The table lists the maximum atomic spin moment and maximum gap near the Fermi level of 8 point defects in crystals that contain oxygen, calculated with LDA in GPAW 26.7.0. The crystal structures had been relaxed with HSE06 before these calculations.

| crystal | crystal structure | defect | max. spin moment of an atom (μB) | max. gap near the Fermi level (eV) |
|---|---|---|---|---|
| SnO2 | Pbcn | Cd-doped, cell of 24 atoms | 0.23 | 1.1 |
| YTaO4 | C2/c | Mo-doped, cell of 24 atoms | 0.72 | 2.7 |
| Li3PO4 | Pmn2_1 | Br-doped, cell of 32 atoms | 0.25 | 3.0 |
| LaTaO4 | Cmc2_1 | Sn-doped, cell of 24 atoms | 0.35 | 3.1 |
| SiO2 | P3_221 | Na-doped, cell of 27 atoms | 0.28 | 2.7 |
| KPH2O4 | Fdd2 | Ge-doped, cell of 32 atoms | 0.27 | 4.4 |
| BiFeO3 | R3c | In-doped, cell of 40 atoms | 3.63 | 0.7 |
| LiH3C3N3ClO3 | R3m | H vacancy, cell of 27 atoms | 0.25 | 3.0 |

Knowing the maximum atomic spin moment of a crystal in this table says little about its maximum gap near the Fermi level. Of the crystals in the table, Ge-doped KPH2O4 has the largest maximum gap near the Fermi level at 4.4 eV, and In-doped BiFeO3 has the smallest, at 0.7 eV.